**Computed values for films with (100) faces: mean nearest-neighbour distance and surface energy**

The following table contains the mean nearest-neighbour distance and surface energy of 15 films with (100) faces. None of the values are measured. They were obtained from calculations with PET-OMat-S in UPET.

```json
[
  {"crystal": "NaZnSb(100)", "crystal structure": "P4/nmm", "film": "4.4 Å", "mean nearest-neighbour distance (Å)": 2.8168, "surface energy (J/m²)": 0.284},
  {"crystal": "Cu3Sn(100)", "crystal structure": "Pmmn", "film": "8.7 Å", "mean nearest-neighbour distance (Å)": 2.6259, "surface energy (J/m²)": 0.958},
  {"crystal": "SrSi2(100)", "crystal structure": "I4_1/amd", "film": "8.8 Å", "mean nearest-neighbour distance (Å)": 2.5966, "surface energy (J/m²)": 0.735},
  {"crystal": "InNi2Bi(100)", "crystal structure": "Pmn2_1", "film": "6.0 Å", "mean nearest-neighbour distance (Å)": 2.5836, "surface energy (J/m²)": 0.887},
  {"crystal": "TiPtSi2(100)", "crystal structure": "Pmn2_1", "film": "6.0 Å", "mean nearest-neighbour distance (Å)": 2.5053, "surface energy (J/m²)": 1.109},
  {"crystal": "ZrNiGe2(100)", "crystal structure": "Pmn2_1", "film": "3.9 Å", "mean nearest-neighbour distance (Å)": 2.4930, "surface energy (J/m²)": 1.144},
  {"crystal": "NiPd(100)", "crystal structure": "Pmmn", "film": "8.1 Å", "mean nearest-neighbour distance (Å)": 2.4755, "surface energy (J/m²)": 1.784},
  {"crystal": "AlInAsP(100)", "crystal structure": "Pmn2_1", "film": "10.2 Å", "mean nearest-neighbour distance (Å)": 2.4349, "surface energy (J/m²)": 0.647},
  {"crystal": "Al2InAsP2(100)", "crystal structure": "Imm2", "film": "6.0 Å", "mean nearest-neighbour distance (Å)": 2.4077, "surface energy (J/m²)": 0.734},
  {"crystal": "Rh2SiGe(100)", "crystal structure": "Pmn2_1", "film": "9.6 Å", "mean nearest-neighbour distance (Å)": 2.4058, "surface energy (J/m²)": 1.459},
  {"crystal": "Li2GePbS4(100)", "crystal structure": "I-42m", "film": "9.7 Å", "mean nearest-neighbour distance (Å)": 2.3777, "surface energy (J/m²)": 0.350},
  {"crystal": "Cu2GeSe2S(100)", "crystal structure": "Cmc2_1", "film": "17.3 Å", "mean nearest-neighbour distance (Å)": 2.3119, "surface energy (J/m²)": 0.145},
  {"crystal": "TaWN2(100)", "crystal structure": "Imm2", "film": "8.7 Å", "mean nearest-neighbour distance (Å)": 2.1356, "surface energy (J/m²)": 2.136},
  {"crystal": "Nb3CN2(100)", "crystal structure": "C2/m", "film": "9.4 Å", "mean nearest-neighbour distance (Å)": 2.1345, "surface energy (J/m²)": 2.584},
  {"crystal": "GeO2(100)", "crystal structure": "P4_2/mnm", "film": "6.6 Å", "mean nearest-neighbour distance (Å)": 1.8656, "surface energy (J/m²)": 0.833}
]
```

Of all the entries, Cu2GeSe2S(100) shows the lowest surface energy and Nb3CN2(100) the highest, with values of 0.145 J/m² and 2.584 J/m² respectively. Sorting the crystals by surface energy reveals no consistent pattern in their mean nearest-neighbour distance.